### Computed density, band gap and shear modulus for a set of crystals that contain magnesium

This data set lists the density, band gap and shear modulus of 9 crystals that contain magnesium, all calculated with PBEsol in VASP. Whether every crystal in this set can be made is not something these calculations reveal, and some of the structures exist only on paper.

| crystal | density (g/cm³) | band gap (eV) | shear modulus (GPa) |
|---|---|---|---|
| Mg3ZnSe3S (P4/mmm) | 4.4 | 0.0 | 45.83 |
| MgHg3Se2S2 (R3m) | 6.6 | 0.0 | 14.96 |
| Mg3ZnSe4 (Cmmm) | 4.8 | 0.4 | 39.09 |
| Mg2Cd2TeSe3 (P3m1) | 4.6 | 0.9 | 13.76 |
| Mg3AsP (P-3m1) | 3.0 | 1.0 | 27.65 |
| Mg2Cd4Te5Se (Pmm2) | 5.1 | 1.0 | 13.29 |
| CaMg2CdS4 (Cm) | 2.7 | 2.5 | 11.39 |
| Mg4TiSnO8 (P2/m) | 4.4 | 2.8 | 90.38 |
| K2MgH4 (I4/mmm) | 1.7 | 3.3 | 18.53 |

The density is highest for MgHg3Se2S2, with 6.6 g/cm³, and lowest for K2MgH4, with 1.7 g/cm³. A higher density mostly goes together with a smaller band gap in this set, with some exceptions. One departure from this trend is Mg2Cd4Te5Se: its density of 5.1 g/cm³ is higher than that of Mg3ZnSe3S (4.4 g/cm³), yet its band gap, 1.0 eV, is larger than the 0.0 eV of Mg3ZnSe3S. The mean density is 5.1 g/cm³ among the 5 crystals that contain selenium and 3.0 g/cm³ among the rest.